### Computed elastic constant C44 and density of selected crystals that contain sulfur

Table contents: elastic constant C44 and density of 11 crystals that contain sulfur, from PET-OMAD-S calculations performed with UPET.

```
crystal            C44 (GPa)  density (g/cm³)
CaCrS4 (I4_1/amd)          7              2.6
NbCu3S4 (I-42m)           20              4.7
Ga2CS (R3m)               40              4.8
MgHgS2 (P3m1)             13              5.0
Ni3S4 (Fd-3m)             43              5.0
Ba3Lu2S6 (I4/mmm)          8              5.1
Ge2SeS (R-3m)             59              5.3
CsLuS2 (R-3m)             25              5.7
BaTaS3 (P6_3/mmc)          5              6.1
YPbPS (P4/mmm)            20              6.3
MgPb3S4 (R-3m)            43              6.8
```

The elastic constant C44 ranges from 5 GPa for BaTaS3 to 59 GPa for Ge2SeS. Within this table, density does not follow elastic constant C44 in any evident way.